Calculations with SevenNet-0 in SevenNet gave the volume per atom and density shown here. The table contains 11 crystals of space group R3m.

```
crystal     volume per atom (Å³)  density (g/cm³)
Mg2Zn3SeS4                22.048            3.404
Mg2Hg3SeS4                26.241            5.427
Mg4CdS5                   23.725            2.589
HfSnCO                    17.714            7.622
ZrHfSeC                   16.386            9.138
GaCdAsS                   24.855            4.829
GaAuTeSe                  28.729            6.838
Al3InSb2P2                26.836            3.877
NaCNO                     14.733            1.832
Hf2Ti2NbN5                10.753            9.508
Ga2O3                     10.581            5.883
```

Among these crystals, the volume per atom is largest for GaAuTeSe (28.729 Å³). It is smallest for Ga2O3 (10.581 Å³). These data show no clear dependence of the volume per atom on the density. Density equals mean atomic mass over volume per atom. In units of u and Å³, this quotient times 1.6605 is the density in g/cm³.